For 14 crystals that contain lead, volume per atom and band gap were calculated with optB88-vdW, using VASP. The table gives the results. Unlike the other columns, the mean atomic mass needs no calculation. The formula fixes it.

```
crystal    structure  mean atomic mass (u)  volume per atom (Å³)  band gap (eV)
PbC5            P3m1                    45                  9.82           0.00
PbTiO3          P4mm                    61                 12.98           1.76
SiPbC2         P-4m2                    65                 14.12           0.88
AlSiPbH         P3m1                    66                 19.09           0.00
GaPb2SbO6     P4/mmm                    70                 12.88           0.49
Ti3Pb       P6_3/mmc                    88                 18.49           0.00
HfPbSO2       P4/mmm                    90                 17.49           1.50
PbSeO          P2_13                   101                 20.30           0.00
PbO           P4/nmm                   112                 20.65           1.37
HgPb2SeS2      P-3m1                   126                 25.95           0.29
Pb2SeS        P4/mmm                   131                 28.39           0.36
FePb           P2_13                   132                 19.22           0.00
CdPbI4        P4/mmm                   138                 39.03           0.00
PbSe       rock salt                   143                 29.80           0.44
```

Averaged over the 5 crystals that contain oxygen, the band gap comes to 1.02 eV. Over the others it comes to 0.22 eV. Sorting by band gap does not bring out any clear order in volume per atom.